Electron affinity, minimum direct gap and ionisation energy calculated for films with (11-20) faces

Calculated values of the electron affinity, minimum direct gap and ionisation energy are reported for 9 films with (11-20) faces. All calculations were performed with CP2K at the LDA level. The crystal structures were not relaxed in these calculations but taken from a prior relaxation with PBEsol.

```
crystal           crystal structure             film  electron affinity (eV)  minimum direct gap (eV)  ionisation energy (eV)
ZrSiC2(11-20)                  P3m1            6.6 Å                     3.9                    0.200                   4.136
AlInO3(11-20)                   R3c           10.3 Å                     5.2                    1.746                   6.964
Al2PN(11-20)                   P3m1            8.6 Å                     4.1                    1.042                   5.143
AlIn2Sb2P(11-20)               P3m1            8.7 Å                     4.2                    1.104                   5.009
In2CS(11-20)                    R3m            5.7 Å                     4.6                    0.399                   4.965
Ca2Y2As2C(11-20)              P-6m2            4.2 Å                     3.0                    0.265                   3.177
SiGe(11-20)                    R-3m  5.9 Å, H-capped                     3.0                    1.516                   4.549
PbS(11-20)                NiAs type           12.2 Å                     4.1                    0.565                   4.526
Al3AsP2(11-20)                 P3m1            5.9 Å                     5.3                    0.369                   5.561
```

The mean electron affinity is 4.7 eV for the 4 members that contain aluminium and 3.7 eV for the remainder of the set. Crystals with a larger electron affinity tend to show a higher ionisation energy as well. An exception is provided by In2CS(11-20) and Al2PN(11-20): In2CS(11-20) has the larger electron affinity (4.6 eV against 4.1 eV), yet its ionisation energy is lower (4.965 eV against 5.143 eV).